The table below lists the band gaps of 13 crystals of space group I-4, calculated with TPSS in VASP 6.6.1. The structures used here come from an earlier relaxation with PBEsol, a different method. The mean atomic mass is not a calculated result. It follows directly from the formula.

| crystal | mean atomic mass (u) | band gap (eV) |
|---|---|---|
| BaSrNbBiO6 | 62 | 2.3 |
| AlPO4 | 20 | 6.2 |
| SiGeO4 | 27 | 5.1 |
| Ga2CuAgSe4 | 78 | 0.3 |
| Si5GeN8 | 23 | 3.8 |
| HfSi5N8 | 31 | 3.5 |
| ZrHfTiGeO8 | 43 | 3.3 |
| ZrHfGeSnO8 | 49 | 3.6 |
| ZnGeSn2N4 | 54 | 0.0 |
| Ca2TiGeN4 | 32 | 3.0 |
| BAsO4 | 25 | 4.5 |
| Mg2SiSnN4 | 31 | 2.1 |
| TiSi5N8 | 21 | 2.8 |

Among these crystals, ZnGeSn2N4 has the smallest band gap (0.0 eV) and AlPO4 the largest (6.2 eV). As a rule, the higher the mean atomic mass, the smaller the band gap, though not without exceptions. Not every pair follows this. For ZrHfGeSnO8 and TiSi5N8 the mean atomic mass is 49 u and 21 u, and the band gap is 3.6 eV and 2.8 eV, so ZrHfGeSnO8 has the higher mean atomic mass but the larger band gap. Averaged over the 6 crystals that contain oxygen, the band gap is 4.2 eV. The remaining crystals average 2.2 eV.